Table of mean nearest-neighbour distance and surface energy for films with (110) faces that contain antimony

Calculations with PET-MAD-S 1.6 in UPET 0.3.1 give the mean nearest-neighbour distance and surface energy listed below for 10 films with (110) faces that contain antimony.

```
crystal          crystal structure    film  mean nearest-neighbour distance (Å)  surface energy (J/m²)
BSb(110)               zinc blende   5.6 Å                               2.2188                   1.34
CoSbO4(110)                   Imma   6.3 Å                               1.8968                   1.22
Sr2MgSb2(110)               Cmc2_1   9.2 Å                               2.9554                   0.85
AlSb(110)              zinc blende  13.1 Å                               2.6611                   0.66
GaSb(110)              zinc blende  10.8 Å                               2.6418                   0.57
ZnSnSb2(110)                 I-42d   6.7 Å                               2.6722                   0.56
Na2Mg2SbAs(110)               Pmma   4.5 Å                               2.6920                   0.51
Ba2AgSb(110)               Heusler  11.8 Å                               3.5265                   0.49
InSb(110)              zinc blende   4.7 Å                               2.7914                   0.40
K3Sb(110)                    Fm-3m  11.9 Å                               3.5337                   0.27
```

On the whole, a larger mean nearest-neighbour distance goes together with a lower surface energy in this table. One exception concerns Sr2MgSb2(110) and ZnSnSb2(110). The mean nearest-neighbour distance is larger for Sr2MgSb2(110) (2.9554 Å) than for ZnSnSb2(110) (2.6722 Å), while the surface energy of Sr2MgSb2(110), at 0.85 J/m², is higher than that of ZnSnSb2(110), at 0.56 J/m². Among these crystals, the surface energy of BSb(110) is the highest, at 1.34 J/m². That of K3Sb(110) is the lowest, at 0.27 J/m².